### Point defects in crystals that contain nickel: density of states near the Fermi level and maximum atomic spin moment

With r2SCAN in VASP 6.6.1, we calculate the density of states near the Fermi level and maximum atomic spin moment of 13 point defects in crystals that contain nickel and list them below. Before these calculations, we relax the crystal structures with PBE.

<table>
<tr><th>crystal</th><th>crystal structure</th><th>defect</th><th>DOS within 0.4 eV of the Fermi level (states/eV per atom)</th><th>max. spin moment of an atom (μB)</th></tr>
<tr><td>Ni</td><td>I4/mmm</td><td>12.5% Zn, +1.5% biaxial strain in the (001) plane</td><td>1.034</td><td>0.774</td></tr>
<tr><td>ZrNi5</td><td>F-43m</td><td>Mo-doped, cell of 24 atoms</td><td>0.890</td><td>0.365</td></tr>
<tr><td>Fe2Ni3</td><td>R-3m</td><td>16.7% Mn</td><td>0.867</td><td>3.426</td></tr>
<tr><td>Fe3Ni2</td><td>P4/mmm</td><td>25% Co</td><td>0.710</td><td>2.910</td></tr>
<tr><td>Fe3Ni3Pt2</td><td>P-4m2</td><td>16.7% Ga</td><td>0.655</td><td>3.229</td></tr>
<tr><td>FeNiB</td><td>Amm2</td><td>Pt-doped, cell of 24 atoms</td><td>0.574</td><td>2.562</td></tr>
<tr><td>Ni4CuAgSn2</td><td>R-3m</td><td>25% Mn</td><td>0.530</td><td>3.892</td></tr>
<tr><td>In2Ni3S2</td><td>R-3m</td><td>Ni-on-In antisite (6-fold site), cell of 28 atoms</td><td>0.487</td><td>1.271</td></tr>
<tr><td>AlNiAg</td><td>I4mm</td><td>Co-doped, cell of 27 atoms</td><td>0.373</td><td>1.444</td></tr>
<tr><td>NiO</td><td>I4/mmm</td><td>25% Fe, +2.4% biaxial strain in the (001) plane</td><td>0.356</td><td>3.800</td></tr>
<tr><td>NiRuSi4</td><td>P4/mmm</td><td>Mn-doped, cell of 24 atoms</td><td>0.344</td><td>1.895</td></tr>
<tr><td>MnNi</td><td>CsCl type</td><td>Mn vacancy, cell of 31 atoms</td><td>0.337</td><td>3.834</td></tr>
<tr><td>BaNiS2</td><td>P4/nmm</td><td>25% Al</td><td>0.234</td><td>1.087</td></tr>
</table>

Knowing the density of states near the Fermi level of a crystal in this table tells us little about its maximum atomic spin moment. The maximum atomic spin moment ranges from 0.365 μB for Mo-doped ZrNi5 to 3.892 μB for Ni4CuAgSn2 with 25% Mn.